The following table gives calculated mean nearest-neighbour distance and minimum direct gap for 13 crystals that contain magnesium. The calculations used r2SCAN and were carried out with the unnamed code.

| crystal | structure | mean nearest-neighbour distance (Å) | minimum direct gap (eV) |
|---|---|---|---|
| MgWO4 | I4_1/amd | 1.82 | 5.0 |
| Mg2SiGeN4 | Pc | 1.84 | 4.3 |
| MgCr2O4 | I4_1/amd | 1.97 | 2.5 |
| Mg4HfTiO8 | C2/m | 1.99 | 3.4 |
| Mg3Zn2CdO6 | P31m | 1.99 | 1.8 |
| Mg4ZnO5 | Immm | 2.10 | 4.4 |
| Ca3Mg3N4 | P2/m | 2.13 | 0.8 |
| Mg3HgO4 | P2/m | 2.15 | 0.7 |
| MgZn5S6 | Cm | 2.34 | 2.9 |
| Mg5ZnS6 | P4/mmm | 2.57 | 2.3 |
| MgZn2Te3 | P6_3mc | 2.67 | 1.9 |
| RbMgCl3 | P6_3/mmc | 2.70 | 5.9 |
| Mg5CdTe6 | P31m | 2.80 | 2.7 |

Values of the minimum direct gap lie between 0.7 eV, for Mg3HgO4, and 5.9 eV, for RbMgCl3. The mean nearest-neighbour distance does not follow the minimum direct gap in any evident way within this set.